Calculated values of formation energy, effective hole mass and mean nearest-neighbour distance for 16 crystals of space group C2 are given below. All runs used r2SCAN in the unnamed plane-wave code.

| crystal | formation energy (eV/atom) | hole mass (mₑ) | mean nearest-neighbour distance (Å) |
|---|---|---|---|
| Li4GeCO6 | -1.994 | 2.30 | 1.638 |
| Si2GeSnO8 | -2.289 | 3.43 | 1.658 |
| SiGe3O8 | -2.057 | 2.71 | 1.691 |
| Cs2Ag2SiGeO6 | -1.665 | 1.23 | 1.960 |
| Na3LiNb4O12 | -2.699 | 3.34 | 1.973 |
| Cd3Cu2Sn3O8 | -1.095 | 1.14 | 1.990 |
| Ga3In2N5 | -0.393 | 0.27 | 1.992 |
| Mg2Cd3Sn3O8 | -1.526 | 0.94 | 2.062 |
| ZnCu2SiSe2S2 | -0.585 | 0.47 | 2.248 |
| Ga2CuAgTe2S2 | -0.457 | 0.25 | 2.429 |
| AlGaCu2Te2Se2 | -0.500 | 0.27 | 2.473 |
| MgZn3Te2Se2 | -0.821 | 0.36 | 2.528 |
| Al2Ga2GeSb2Te | -0.248 | 0.24 | 2.537 |
| Mg2Cd2HgTeSe4 | -0.872 | 0.34 | 2.622 |
| Al2GaIn2Sb4As | -0.270 | 0.11 | 2.654 |
| Mg2Cd2HgTe5 | -0.685 | 0.29 | 2.809 |

At the top of the range for effective hole mass stood Si2GeSnO8 with 3.43 mₑ, and at the bottom stood Al2GaIn2Sb4As with 0.11 mₑ. The table showed a tendency for the effective hole mass to be smaller in crystals whose formation energy was higher. ZnCu2SiSe2S2 and Mg2Cd2HgTeSe4 were one exception. Although ZnCu2SiSe2S2 had the higher formation energy (-0.585 eV/atom, against -0.872 eV/atom for Mg2Cd2HgTeSe4), its effective hole mass of 0.47 mₑ was larger than the 0.34 mₑ of Mg2Cd2HgTeSe4. The 7 crystals that contain oxygen had a mean effective hole mass of 2.16 mₑ. The others had a mean of 0.29 mₑ.